# Computed ionisation energy and net spin moment per atom across films that contain manganese

This table collects calculated ionisation energy and net spin moment per atom for 6 films that contain manganese, obtained with PBE in SIESTA. Before these calculations, all structures had been relaxed with PBEsol.

```
crystal           crystal structure    film  ionisation energy (eV)  net moment per atom (μB)
MnZnTe2(11-20)                  R3m   6.5 Å                   4.518                       1.2
Mn3Cd2Te5(11-20)                R3m   4.5 Å                   4.593                       1.5
MnCdTe2(11-20)                 P3m1   6.8 Å                   4.824                       1.2
CsKMnH6(110)                  F-43m   9.0 Å                   4.889                       0.3
MnWO4(001)                     P2/c  10.0 Å                   5.120                       0.8
MnSbS2Br(010)                  C2/m   3.8 Å                   5.368                       1.0
```

- The net spin moment per atom generally runs against the ionisation energy: a higher ionisation energy mostly comes with a smaller net spin moment per atom.
- The tendency does not hold for MnSbS2Br(010) and CsKMnH6(110). With 5.368 eV against 4.889 eV, MnSbS2Br(010) leads in ionisation energy, while its net spin moment per atom of 1.0 μB is larger than the 0.3 μB of CsKMnH6(110).
- Of all entries, Mn3Cd2Te5(11-20) has the largest net spin moment per atom, 1.5 μB, and CsKMnH6(110) the smallest, 0.3 μB.
- The mean net spin moment per atom is 1.3 μB among the 3 crystals that contain tellurium and 0.7 μB among the others.